Volume per atom, formation energy and effective electron mass of crystals of space group Cm that contain sulfur

Calculated values of volume per atom, formation energy and effective electron mass for 10 crystals of space group Cm that contain sulfur follow. All runs used r2SCAN in GPAW.

```
crystal       volume per atom (Å³)  formation energy (eV/atom)  electron mass (mₑ)
CaMg2CdS4                    25.37                       -1.55                0.28
Mg4TeSeS2                    26.06                       -1.43                0.27
Mg3HgSe2S2                   25.26                       -1.24                0.19
Zn3HgSe2S2                   22.58                       -0.72                0.13
Cd4TeSeS2                    28.39                       -0.71                0.12
Mg2ZnCdS4                    22.43                       -1.28                0.22
Zr2Hf2SeS7                   23.79                       -1.80                0.33
Bi2Sb2Te4SeS                 33.24                       -0.24                0.14
BiSbTe2S                     32.82                       -0.23                0.15
HgPb3Se2S2                   32.74                       -0.46                0.32
```

BiSbTe2S has the highest formation energy in the table (-0.23 eV/atom), and Zr2Hf2SeS7 has the lowest (-1.80 eV/atom). Where the volume per atom is larger, the formation energy is mostly higher as well.

CaMg2CdS4 runs against this: its volume per atom is larger than that of Zn3HgSe2S2 (25.37 Å³ against 22.58 Å³), but its formation energy is lower (-1.55 eV/atom against -0.72 eV/atom). Mean formation energy: -1.38 eV/atom for the 4 crystals that contain magnesium, -0.69 eV/atom for the rest.